# Distance to the site's neighbours and change in volume per atom for a set of point defects in crystals that contain carbon

This table holds 12 point defects in crystals that contain carbon. For each one it gives the distance to the site's neighbours and change in volume per atom, as calculated with CHGNet 0.3.0 in the chgnet package.

```
crystal,crystal structure,defect,mean distance to neighbours (Å),change in volume (%)
Nb4P3C,P3m1,16.7% S,2.6572,0.0
Ti4C3,C2/m,"6.25% Pb, +3% biaxial strain in the (10-10) plane",2.2673,2.7
Ti2C,Fd-3m,12.5% B,2.1986,1.2
Hf3TiSi2C6,P31m,"Al-doped, cell of 36 atoms",2.1767,0.3
Ti2CN,R-3m,7.14% Mo,2.1726,0.3
In2CS,P3m1,"5.56% Sn, +1% biaxial strain in the (0001) plane",2.1630,-0.1
TaNbMo2C2,P3m1,8.33% N,2.1553,-0.1
NbGeC2,P3m1,8.33% Ta,2.0930,0.0
TaSiC2,P3m1,11.1% Al,2.0063,0.8
SiC,zinc blende,12.5% V,1.9282,0.9
Si3C,C2/m,25% B,1.5859,2.3
B4C,R-3m,"N-doped, cell of 60 atoms",1.3200,-0.2
```

Knowing the change in volume per atom of a crystal here does not tell us much about its distance to the site's neighbours. The mean change in volume per atom is 0.0 % for the 3 crystals that contain niobium, and 0.9 % for the rest. Ti4C3 with 6.25% Pb has the largest change in volume per atom in the table, 2.7 %. N-doped B4C has the smallest, −0.2 %.